## Calculated density of states near the Fermi level, mean nearest-neighbour distance and Fermi velocity for crystals of three elements

The data set contains 8 crystals of three elements. For each, the density of states near the Fermi level, mean nearest-neighbour distance and Fermi velocity were calculated with PBEsol, using GPAW 26.7.0.

```
crystal  structure  DOS within 0.2 eV of the Fermi level (states/eV per atom)  mean nearest-neighbour distance (Å)  mean Fermi velocity (×10⁵ m/s)
ZrVN2         R-3m                                                       0.48                               2.1393                           4.489
TaSiGe2      P-4m2                                                       0.75                               2.4458                           3.392
TaVSi2        R-3m                                                       0.78                               2.4585                           3.567
AlCuPt        P3m1                                                       0.44                               2.5499                           6.963
AlCoAg2       P3m1                                                       0.65                               2.5705                           3.850
HfNbSi2       Pmmm                                                       0.55                               2.6469                           5.281
Mg2ZnPd     P4/mmm                                                       0.30                               2.7436                          10.513
LuPtSn2     P4/mmm                                                       0.46                               3.0540                           6.966
```

Crystals with a higher Fermi velocity tend to have a larger mean nearest-neighbour distance as well, although the relation is not strict. ZrVN2 and TaVSi2 run against the tendency: with a Fermi velocity of 4.489 ×10⁵ m/s against 3.567 ×10⁵ m/s, ZrVN2 has the higher Fermi velocity, whereas its mean nearest-neighbour distance, 2.1393 Å against 2.4585 Å, is smaller. Within the table, the mean nearest-neighbour distance is largest for LuPtSn2, at 3.0540 Å, and smallest for ZrVN2, at 2.1393 Å.